## Crystals that contain strontium: effective electron mass, band gap, density and mean nearest-neighbour distance

The table lists effective electron mass, band gap, density and mean nearest-neighbour distance for 9 crystals that contain strontium. All values were calculated with RPBE in VASP.

| crystal | electron mass (mₑ) | band gap (eV) | density (g/cm³) | mean nearest-neighbour distance (Å) |
|---|---|---|---|---|
| SrMgTi2O6 (Fm-3m) | 0.61 | 1.866 | 4.168 | 2.1253 |
| SrHfAl2O6 (R32) | 0.61 | 3.636 | 6.432 | 1.9873 |
| BaSrHf2O6 (Cmmm) | 0.51 | 3.650 | 7.623 | 2.2497 |
| BaSrZr2O6 (Fm-3m) | 0.53 | 3.228 | 5.503 | 2.2928 |
| SrTi2PbO6 (Fm-3m) | 0.65 | 1.836 | 6.374 | 2.1586 |
| SrTiAl2O6 (I-42m) | 1.50 | 1.345 | 4.511 | 1.9895 |
| SrHfO3 (P4/mbm) | 0.52 | 3.728 | 7.297 | 2.2160 |
| BaSrZr2O6 (Pmm2) | 0.62 | 3.212 | 5.488 | 2.2550 |
| BaSrHf2O6 (P4/mmm) | 0.50 | 3.683 | 7.604 | 2.2644 |

The density ranges from 4.168 g/cm³ for SrMgTi2O6 to 7.623 g/cm³ for BaSrHf2O6 (Cmmm). In this table, a higher density tends to go with a larger band gap. The tendency has exceptions.

The tendency does not hold for every pair. For BaSrHf2O6 (Cmmm), the density is higher than for SrHfO3 (7.623 g/cm³ and 7.297 g/cm³), but the band gap is smaller (3.650 eV and 3.728 eV). SrHfAl2O6 and SrTi2PbO6 have nearly the same density, 6.432 g/cm³ and 6.374 g/cm³. Their band gap differs clearly, with 3.636 eV for SrHfAl2O6 and 1.836 eV for SrTi2PbO6.